A table of surface energy and mean nearest-neighbour distance for films with (010) faces that contain silicon

This table lists the surface energy and mean nearest-neighbour distance of 19 films with (010) faces that contain silicon. The values were calculated with MACE-MPA-0 in MACE.

| crystal | crystal structure | film | surface energy (J/m²) | mean nearest-neighbour distance (Å) |
|---|---|---|---|---|
| Ba2SiGe(010) | Amm2 | 5.0 Å | 0.51 | 2.8724 |
| ScNbSiGe(010) | Pmc2_1 | 5.2 Å | 1.73 | 2.5668 |
| Ga2SiGeO7(010) | Cm | 12.4 Å | 1.26 | 1.7461 |
| SiGe2C3(010) | Cm | 8.0 Å | 0.92 | 1.7261 |
| TaWSi2Ge2(010) | Amm2 | 7.0 Å | 1.48 | 2.6221 |
| Li4SiGeS6(010) | Cm | 5.9 Å | 0.29 | 2.2402 |
| PdPtSi2(010) | Pmc2_1 | 6.0 Å | 1.70 | 2.3715 |
| W2MoSi5Ge(010) | Cm | 4.6 Å | 1.78 | 2.5455 |
| HfCoNiSi2(010) | C2/m | 5.5 Å | 2.22 | 2.3370 |
| TiTaSi2(010) | Cmmm | 11.1 Å | 1.27 | 2.5881 |
| HfSiO4(010) | Cmmm | 6.5 Å | 0.90 | 1.8277 |
| Ba3Al2Si2(010) | Immm | 7.5 Å | 0.65 | 2.9236 |
| Pd2SiGe(010) | Pmc2_1 | 6.3 Å | 1.39 | 2.4144 |
| ZnSiN2(010) | Pna2_1 | 12.5 Å | 2.05 | 1.8020 |
| NiPdSi2(010) | Pmc2_1 | 11.9 Å | 1.66 | 2.3515 |
| TiSi(010) | Pnma | 9.1 Å | 1.96 | 2.4485 |
| Fe2SiGe(010) | Pmn2_1 | 5.5 Å | 1.93 | 2.3919 |
| CoNiSi2(010) | Pmn2_1 | 5.2 Å | 2.17 | 2.2678 |
| Ni2SiGe(010) | Pmc2_1 | 5.8 Å | 1.85 | 2.2679 |

I could not find a clear trend between the surface energy and the mean nearest-neighbour distance in this table. Ga2SiGeO7(010) and TiTaSi2(010) have nearly the same surface energy, 1.26 J/m² and 1.27 J/m². Their mean nearest-neighbour distance, however, is clearly different: 1.7461 Å against 2.5881 Å.